Density and lattice parameter a for a set of crystals of space group F-43m that contain gold

The density and lattice parameter a in the following table were computed in GPAW 26.7.0 with r2SCAN, for 9 crystals of space group F-43m that contain gold.

| crystal | density (g/cm³) | a (Å) |
|---|---|---|
| Na2AuSn | 7.0 | 6.99 |
| Mg2AuGe | 7.1 | 6.68 |
| LiZnAuSn | 9.2 | 6.55 |
| Cu2AuSb | 11.0 | 6.45 |
| Ni2AuBi | 13.1 | 6.42 |
| Li2AuGe | 7.9 | 6.20 |
| Ni2AuSn | 12.1 | 6.19 |
| Li2GaAu | 7.8 | 6.19 |
| Be5Au | 7.0 | 6.12 |

The smallest lattice parameter a belongs to Be5Au, at 6.12 Å. The largest belongs to Na2AuSn, at 6.99 Å. Knowing the lattice parameter a of one of these crystals doesn't tell you much about its density. Li2AuGe and Ni2AuSn have nearly the same lattice parameter a (6.20 Å and 6.19 Å), but clearly different densities: 7.9 g/cm³ against 12.1 g/cm³.